### Calculated band gaps for crystals that contain silicon

For 15 crystals that contain silicon, the band gaps were calculated with HSEsol, using the unnamed plane-wave code, and are collected in the following table. Structural relaxation had been carried out beforehand with PBE. The mean atomic mass in the table was not calculated but follows from the formula of each crystal.

| crystal | structure | mean atomic mass (u) | band gap (eV) |
|---|---|---|---|
| TiSi2O6 | C2 | 22 | 5.913 |
| HfSiO4 | P-3m1 | 45 | 5.393 |
| SiGeO4 | P-42_1m | 27 | 4.547 |
| ZrTiSi2O8 | I-4 | 27 | 4.030 |
| SiGe5N8 | Pm | 36 | 3.676 |
| TiSiO4 | P-42_1m | 23 | 3.236 |
| Ti3Si3N8 | P-6 | 24 | 2.965 |
| Na2Si2O5 | P4/mmm | 20 | 2.789 |
| SiSn3O8 | Pmmm | 43 | 2.485 |
| Ba3SiSe | P3m1 | 104 | 0.808 |
| Ru2SiGe | P2_1 | 76 | 0.659 |
| Co2SiGe | P2_1 | 55 | 0.000 |
| Y5Si3Ge | P6_3/mcm | 67 | 0.000 |
| SiGe6Sn5 | P31m | 88 | 0.000 |
| Si5Sn2C | Cm | 49 | 0.000 |

- A tendency can be seen for the band gap to be smaller where the mean atomic mass is higher.
- This does not hold for HfSiO4 and Na2Si2O5. The mean atomic mass of HfSiO4 is higher (45 u against 20 u), but its band gap is larger, at 5.393 eV against 2.789 eV.
- A further exception is found for Ba3SiSe and Co2SiGe: Ba3SiSe has the higher mean atomic mass (104 u against 55 u), yet its band gap is larger than that of Co2SiGe (0.808 eV against 0.000 eV).
- Averaged over the 7 crystals that contain oxygen, the band gap comes to 4.056 eV. The other crystals give a mean of 1.014 eV.